A table of mean nearest-neighbour distance and density for crystals of three elements

We look at 6 crystals of three elements in this table. The columns hold the mean nearest-neighbour distance and density. Every value was calculated with GPAW 26.7.0 using r2SCAN+D3(BJ).

| crystal | mean nearest-neighbour distance (Å) | density (g/cm³) |
|---|---|---|
| BiSbTe3 (P3m1) | 3.06 | 7.05 |
| NbMoSe4 (P-6m2) | 2.56 | 6.59 |
| In4Se3S (P-3m1) | 2.61 | 5.28 |
| GePBr (P6_3mc) | 2.52 | 4.36 |
| TiSeS (P6_3mc) | 2.46 | 4.26 |
| HfSnCl8 (P2) | 2.38 | 3.60 |

A rough rule holds in this set. A larger mean nearest-neighbour distance tends to come with a higher density. Treat it as a tendency only. Here is a case that breaks the rule. In4Se3S has a mean nearest-neighbour distance of 2.61 Å, NbMoSe4 one of 2.56 Å. So the mean nearest-neighbour distance is larger for In4Se3S. Its density is 5.28 g/cm³, though, and that is lower than 6.59 g/cm³ for NbMoSe4. Start with the extremes. BiSbTe3 has the largest mean nearest-neighbour distance in the table, at 3.06 Å. HfSnCl8 has the smallest, at 2.38 Å.